Calculations with PBE in VASP 6.6.1 supplied the degrees of spin polarisation near the Fermi level shown below for 13 crystals that contain chromium. Structural relaxation had been carried out earlier with PBEsol. Unlike the other columns, the mean atomic mass comes from the formula rather than from the calculations.

```
crystal     structure  mean atomic mass (u)  degree of spin polarisation (%)
NbCrTe4          Cmmm                   109                               20
Cr3Mo3Pb2         R32                   107                               25
LuCrGe2          Cmcm                    93                               11
CrRu2Si       Heusler                    71                               94
Cr2AlCuSe6         R3                    67                               51
Hf2Nb2CrN5     I4/mmm                    66                               14
TaCrC2           R-3m                    64                               30
LaCrPO         P4/nmm                    59                               17
Hf2Cr3N5       I4/mmm                    58                               33
ScCrInC         P-6m2                    56                               37
HfTi2Cr2N5        R3m                    45                                3
ZrCr3CN3         P3m1                    38                               18
Cr4C3N          Pm-3m                    32                               42
```

Sorting the crystals by degree of spin polarisation near the Fermi level leaves the mean atomic mass without any clear pattern. The degree of spin polarisation near the Fermi level is highest for CrRu2Si and lowest for HfTi2Cr2N5, the two values being 94 % and 3 %.